Calculated Young's modulus, density and minimum direct gap for 8 crystals that contain silicon (AM05, SIESTA).

| crystal | structure | Young's modulus (GPa) | density (g/cm³) | minimum direct gap (eV) |
|---|---|---|---|---|
| SiO2 | rutile | 497.01 | 4.2 | 5.197 |
| TiSiO4 | F-43m | 71.50 | 1.9 | 4.354 |
| Mg2SiSnO6 | Cm | 106.06 | 4.1 | 2.126 |
| TiSiO4 | Cmmm | 365.08 | 4.2 | 1.011 |
| ZnSiN2 | P3m1 | 241.43 | 4.8 | 0.828 |
| Si3Ge | P-4m2 | 141.51 | 3.1 | 0.627 |
| OsSi | P2_13 | 250.97 | 13.7 | 0.557 |
| Si3Sn | P-4m2 | 116.07 | 3.6 | 0.483 |

Range of Young's modulus: from 71.50 GPa for TiSiO4 (F-43m) up to 497.01 GPa for SiO2. Most crystals with a higher density have a higher Young's modulus too, but the trend is not strict.

Mg2SiSnO6 goes against this: its density is higher than that of Si3Ge (4.1 g/cm³ against 3.1 g/cm³), yet its Young's modulus of 106.06 GPa is lower than the 141.51 GPa of Si3Ge. OsSi and SiO2 likewise break the pattern. Although the density of OsSi is higher (13.7 g/cm³ against 4.2 g/cm³), its Young's modulus is lower (250.97 GPa against 497.01 GPa).